Computed volume per atom and density of selected crystals that contain antimony

The table lists the volume per atom and density of 9 crystals that contain antimony, calculated with PET-MAD-S 1.6 in UPET 0.3.1. The mean atomic mass is taken from the formula, so it is not an output of the calculations.

| crystal | mean atomic mass (u) | volume per atom (Å³) | density (g/cm³) |
|---|---|---|---|
| AlIn2Sb3 (P-3m1) | 103.65 | 26.528 | 6.488 |
| GeSb2Se4 (I-4m2) | 90.29 | 26.284 | 5.704 |
| AuB3Sb3 (Pm) | 84.95 | 22.082 | 6.388 |
| AlGa2InSb3P (P1) | 84.69 | 28.172 | 4.992 |
| SrLi2CdSb2 (Pmc2_1) | 76.24 | 26.437 | 4.789 |
| MgCuSb (P6_3/mmc) | 69.87 | 20.503 | 5.659 |
| LiTa2SbN4 (I-4m2) | 68.33 | 10.903 | 10.406 |
| InBSbN (Pmm2) | 65.35 | 18.645 | 5.820 |
| Li2CuSb (F-43m) | 49.80 | 15.555 | 5.316 |

The volume per atom ranges from 10.903 Å³ for LiTa2SbN4 to 28.172 Å³ for AlGa2InSb3P. The volume per atom and the mean atomic mass tend to rise together: a larger volume per atom usually goes with a higher mean atomic mass. AlGa2InSb3P goes against this tendency: its volume per atom is larger than that of GeSb2Se4 (28.172 Å³ against 26.284 Å³), yet its mean atomic mass is lower (84.69 u against 90.29 u). Taking the 3 crystals that contain lithium separately, their mean volume per atom is 17.632 Å³, compared with 23.702 Å³ for the remaining crystals.